For 8 crystals of space group Pm that contain tin we calculated the lattice parameter b and lattice parameter c with r2SCAN+D3(BJ) in the unnamed code. The values are set out in the following table.

| crystal | b (Å) | c (Å) |
|---|---|---|
| Zr3TiAl3Sn | 2.9970 | 8.42 |
| Si2Ge3SnN8 | 3.0683 | 8.03 |
| GeSnSe2S2 | 3.6245 | 6.29 |
| ZrHfSn2S8 | 3.6500 | 8.73 |
| PtSnSe2S2 | 3.6936 | 6.36 |
| CdSnO2 | 3.8590 | 9.40 |
| MgSnO2 | 3.9953 | 8.33 |
| Sn2AsPCl2 | 4.0017 | 6.92 |

The lattice parameter c shows no clear dependence on the lattice parameter b in these results. GeSnSe2S2 and ZrHfSn2S8 are almost level on lattice parameter b, at 3.6245 Å and 3.6500 Å, yet the lattice parameter c is 6.29 Å for the one and 8.73 Å for the other.

It should be borne in mind that some of these crystals exist only on paper, and the calculations do not establish whether all of them can be made.